Calculated volume per atom, density of states near the Fermi level and lattice parameter b for crystals of space group Pm that contain germanium

Using VASP with revTPSS, I calculated the volume per atom, density of states near the Fermi level and lattice parameter b of 8 crystals of space group Pm that contain germanium, as listed below. I took the mean atomic mass directly from the formula, as it did not come out of the calculations.

```
crystal,mean atomic mass (u),volume per atom (Å³),DOS within 0.2 eV of the Fermi level (states/eV per atom),b (Å)
TaNi3Si3Ge,64,13.06,0.40,2.8683
Ni3RuSi2Ge2,60,12.80,0.24,3.0770
Ni4SiGe3,60,12.41,0.27,3.4279
Co2Pt2SiGe3,94,14.04,0.20,3.5019
Ni2Pt2SiGe3,94,14.30,0.34,3.5517
Pt2Ir2SiGe3,128,15.41,0.15,3.6353
Pt4SiGe3,128,15.53,0.24,3.6523
Si3Ge4C,48,18.73,0.16,3.7228
```

Of all the crystals in the table, Si3Ge4C came out with the largest lattice parameter b, 3.7228 Å, while TaNi3Si3Ge came out with the smallest lattice parameter b, 2.8683 Å. There was a general tendency for a larger lattice parameter b to go with a larger volume per atom.

One exception was Ni4SiGe3: its lattice parameter b was larger than that of TaNi3Si3Ge (3.4279 Å against 2.8683 Å), yet its volume per atom was smaller (12.41 Å³ against 13.06 Å³). Taking only the 4 crystals that contain nickel, I got a mean lattice parameter b of 3.2312 Å. The others gave a mean of 3.6281 Å.